Below are transverse speed of sound and maximum zone-centre phonon frequency without LO shift of 12 crystals of two elements. None of the values is measured. They were computed in VASP with SCAN.

```json
[
  {"crystal": "HfRu (CsCl type)", "transverse speed of sound (km/s)": 2.82, "max. phonon at Γ, no LO shift (cm⁻¹)": 165.23},
  {"crystal": "GaSb (zinc blende)", "transverse speed of sound (km/s)": 1.91, "max. phonon at Γ, no LO shift (cm⁻¹)": 206.42},
  {"crystal": "InAs (zinc blende)", "transverse speed of sound (km/s)": 2.16, "max. phonon at Γ, no LO shift (cm⁻¹)": 207.52},
  {"crystal": "GaAs (zinc blende)", "transverse speed of sound (km/s)": 2.70, "max. phonon at Γ, no LO shift (cm⁻¹)": 262.78},
  {"crystal": "AlAs (zinc blende)", "transverse speed of sound (km/s)": 3.51, "max. phonon at Γ, no LO shift (cm⁻¹)": 364.96},
  {"crystal": "AlAs (wurtzite)", "transverse speed of sound (km/s)": 3.44, "max. phonon at Γ, no LO shift (cm⁻¹)": 373.99},
  {"crystal": "TaN (rock salt)", "transverse speed of sound (km/s)": 2.68, "max. phonon at Γ, no LO shift (cm⁻¹)": 376.57},
  {"crystal": "ZnO (zinc blende)", "transverse speed of sound (km/s)": 3.09, "max. phonon at Γ, no LO shift (cm⁻¹)": 379.75},
  {"crystal": "ZrN (rock salt)", "transverse speed of sound (km/s)": 4.63, "max. phonon at Γ, no LO shift (cm⁻¹)": 486.76},
  {"crystal": "HfN (rock salt)", "transverse speed of sound (km/s)": 3.46, "max. phonon at Γ, no LO shift (cm⁻¹)": 497.12},
  {"crystal": "VC (rock salt)", "transverse speed of sound (km/s)": 6.51, "max. phonon at Γ, no LO shift (cm⁻¹)": 519.77},
  {"crystal": "TaC (rock salt)", "transverse speed of sound (km/s)": 3.98, "max. phonon at Γ, no LO shift (cm⁻¹)": 531.64}
]
```

The trend is positive. A higher transverse speed of sound usually comes with a higher maximum zone-centre phonon frequency without LO shift. The trend fails for AlAs (zinc blende) and ZnO. By transverse speed of sound, AlAs (zinc blende) is ahead: 3.51 km/s against 3.09 km/s. By maximum zone-centre phonon frequency without LO shift, the result is lower for AlAs (zinc blende): 364.96 cm⁻¹ against 379.75 cm⁻¹.